## Calculated elastic constant C11, density, elastic constant C44 and elastic constant C33, crystals that contain indium

The table lists elastic constant C11, density, elastic constant C44 and elastic constant C33 for 11 crystals that contain indium. We compute all values with PET-OMat-S in UPET 0.3.1.

| crystal | structure | C11 (GPa) | density (g/cm³) | C44 (GPa) | C33 (GPa) |
|---|---|---|---|---|---|
| InBPN | R3m | 223.03 | 5.02 | 44.0 | 296.1 |
| GaIn5N6 | P31m | 212.84 | 6.59 | 54.6 | 223.8 |
| LaInN2 | P4/mmm | 193.55 | 7.15 | 69.0 | 189.0 |
| Al2GaIn2As5 | R3m | 103.28 | 4.66 | 28.1 | 113.4 |
| In2Cu3Ag | P3m1 | 98.54 | 8.38 | 22.5 | 185.1 |
| InPd2BiSb2 | R3m | 97.76 | 8.85 | 16.4 | 94.5 |
| GaInSbAs | R3m | 86.51 | 5.24 | 22.9 | 94.6 |
| In6SbAs4P | P3m1 | 82.02 | 5.23 | 21.0 | 90.3 |
| GaIn5Sb6 | P3m1 | 65.01 | 5.36 | 16.5 | 79.5 |
| CeIn2As2 | P-3m1 | 57.61 | 6.44 | 21.6 | 78.4 |
| K6InAuS4 | R-3 | 21.81 | 2.66 | 5.8 | 35.8 |

For the elastic constant C44, LaInN2 leads the table with 69.0 GPa, and K6InAuS4 comes last with 5.8 GPa. The table shows the elastic constant C33 mostly following the elastic constant C44: higher elastic constant C44, higher elastic constant C33. CeIn2As2 and InPd2BiSb2 do not fit the tendency. With the higher elastic constant C44 (21.6 GPa against 16.4 GPa), CeIn2As2 still has the lower elastic constant C33 (78.4 GPa against 94.5 GPa). For the 3 entries that contain nitrogen, the mean elastic constant C44 comes to 55.9 GPa. The other entries give 19.4 GPa.